For 11 point defects in crystals that contain oxygen we calculated the distance to the site's neighbours, change in volume per atom, maximum atomic spin moment and maximum gap near the Fermi level with PBEsol, using Quantum ESPRESSO, and the results are collected in the following table.

```
crystal,crystal structure,defect,mean distance to neighbours (Å),change in volume (%),max. spin moment of an atom (μB),max. gap near the Fermi level (eV)
RhBO3,R-3c,"Pt-doped, cell of 40 atoms",2.060,1.264,0.31,0.92
BaSrTi2O6,I4mm,"N-doped, cell of 30 atoms",1.941,0.324,0.52,1.01
MgZnGeO4,Imma,"N-doped, cell of 28 atoms",1.971,0.338,0.39,1.19
LaSc3B4O12,R32,12.5% Ge,1.763,1.927,0.09,2.15
Sc2SiGeO7,Cm,14.3% N,1.725,2.300,0.49,2.65
HfTiO4,P2_12_12,"Ga-doped, cell of 24 atoms",2.011,0.558,0.13,2.81
HfTi3O8,P2,6.25% F,2.136,1.210,0.24,2.84
CsAlO2,I4_1/amd,"Hg-doped, −1% biaxial strain in the (001) plane, cell of 32 atoms",2.173,3.290,0.12,2.87
SrWO4,I4_1/a,12.5% N,1.849,1.165,0.50,2.96
ZrO2,P4_2/nmc,"Ta-doped, cell of 24 atoms",1.988,-0.728,0.28,3.86
MgSiO3,C2/m,16.7% Al,1.774,0.598,0.35,4.56
```

Sorting by maximum gap near the Fermi level leaves the maximum atomic spin moment without a clear pattern.